On the volume per atom and band gap of crystals of space group Pnma that contain oxygen

In the table that follows, 17 crystals of space group Pnma that contain oxygen are listed together with their volume per atom and band gap, as calculated with PBEsol in VASP.

```
crystal  volume per atom (Å³)  band gap (eV)
BaO2                    16.09           3.56
LaVO3                   11.74           0.00
NaTi2O4                 10.35           0.00
ScGaO3                  10.02           4.35
TeO3                    11.98           1.27
ZrCrO3                  11.57           0.00
SrNbO3                  12.90           0.00
LiTaO3                  10.16           2.57
LaGaO3                  11.76           3.66
RbLiO                   16.67           2.45
GdScO3                  12.35           3.28
HfO2                     9.66           3.25
ThO2                    13.42           3.39
LuYO3                   13.31           4.22
KSbO3                   12.64           0.15
YGaO3                   10.94           3.98
LuCrO3                  10.32           1.08
```

The largest volume per atom in the table is found for RbLiO (16.67 Å³), and the smallest volume per atom for HfO2 (9.66 Å³). Within this set of crystals, the band gap shows no evident dependence on the volume per atom. In the series ScGaO3 10.02 Å³, YGaO3 10.94 Å³, LaGaO3 11.76 Å³, in which a single element is replaced by the next one down its group, the volume per atom rises at each step. For TeO3 and LaGaO3 the volume per atom is practically the same, 11.98 Å³ against 11.76 Å³. The band gap, however, is 1.27 eV in the one case and 3.66 eV in the other.